The table below lists the lattice parameter b and lattice parameter c I have calculated so far for 8 crystals of space group P2_1 that contain nickel, using r2SCAN in VASP 6.6.1. Unlike the other columns, the mean atomic mass needs no calculation beyond the formula.

```
crystal    mean atomic mass (u)  b (Å)  c (Å)
CoNiSi2                      43  4.416   4.42
Ni2SiGe                      55  4.518   4.62
Al2CoNi                      43  4.556   4.57
NiRuSi2                      54  4.613   4.57
NiPdSi2                      55  4.887   4.66
InNi2Sb                      88  5.114   5.24
Ni4Si3Ge                     49  5.643   6.67
Ni2Sb2PCl                    71  5.899   6.12
```

The lattice parameter b ranges from 4.416 Å for CoNiSi2 to 5.899 Å for Ni2Sb2PCl. Broadly, a crystal with a larger lattice parameter c also has a larger lattice parameter b in these results. The trend does not hold for Ni2SiGe and NiRuSi2. Although the lattice parameter c of Ni2SiGe is larger (4.62 Å compared with 4.57 Å), its lattice parameter b of 4.518 Å is smaller than the 4.613 Å of NiRuSi2.